This table contains 9 point defects in crystals that contain copper. For each, the density of states near the Fermi level and defect formation energy were calculated with PBEsol in GPAW 26.7.0.

```
crystal    crystal structure                                             defect  DOS within 0.4 eV of the Fermi level (states/eV per atom)  defect formation energy (eV)
ZrCu5                  F-43m                       Zr vacancy, cell of 23 atoms                                                      0.468                           3.3
Mg3CuO4                Pm-3m                       Cu vacancy, cell of 31 atoms                                                      0.163                           0.6
CuAuSn                I4/mmm                       Au vacancy, cell of 29 atoms                                                      0.319                           1.0
Al3NiCuPt             I4/mmm  Pt-on-Ni antisite (site 2 of 2), cell of 24 atoms                                                      0.266                          -0.5
Al6Cu3Pt                P3m1         Cu vacancy (site 2 of 3), cell of 29 atoms                                                      0.254                           0.5
AlCuTe2                 R-3m                Al-on-Te antisite, cell of 28 atoms                                                      0.330                           1.4
Al4NiCu3                Pmmm         Cu vacancy (8-fold site), cell of 31 atoms                                                      0.217                           0.2
MgCu4Sn                F-43m                       Cu vacancy, cell of 23 atoms                                                      0.293                           1.2
Al6CuRu5                Cmmm         Ru vacancy (site 1 of 3), cell of 23 atoms                                                      0.505                           1.7
```

The density of states near the Fermi level is highest for the Ru vacancy in Al6CuRu5, at 0.505 states/eV per atom, and lowest for the Cu vacancy in Mg3CuO4, at 0.163 states/eV per atom. Across the table, the density of states near the Fermi level mostly increases with the defect formation energy. The Cu vacancy in Mg3CuO4 and the Pt-on-Ni antisite in Al3NiCuPt depart from this tendency. The defect formation energy of the Cu vacancy in Mg3CuO4 is higher (0.6 eV against -0.5 eV), but its density of states near the Fermi level is lower (0.163 states/eV per atom against 0.266 states/eV per atom).